### Data set on crystals of space group C2/m, with density and longitudinal speed of sound

The values below were calculated, not measured. They cover density and longitudinal speed of sound for 9 crystals of space group C2/m and were obtained with PET-OMat-S in UPET.

```
crystal      density (g/cm³)  longitudinal speed of sound (km/s)
Ta3W2C5                 14.7                                6.18
CoCu3                    9.0                                5.12
Pb7TeSe6                 7.9                                3.02
Ta3NbSe8                 7.7                                4.19
CrWB8                    6.6                                9.12
GeSn4PbTe6               6.5                                3.16
Al2NiAg                  6.3                                4.94
ScIn2Cu3O6               5.6                                5.71
Y2ScAl2InN6              5.5                                7.00
```

The density ranged from 5.5 g/cm³ for Y2ScAl2InN6 to 14.7 g/cm³ for Ta3W2C5. Sorting by density gave no clear order in longitudinal speed of sound. CrWB8 and GeSn4PbTe6 had nearly the same density (6.6 g/cm³ and 6.5 g/cm³) but clearly different longitudinal speed of sound: 9.12 km/s against 3.16 km/s.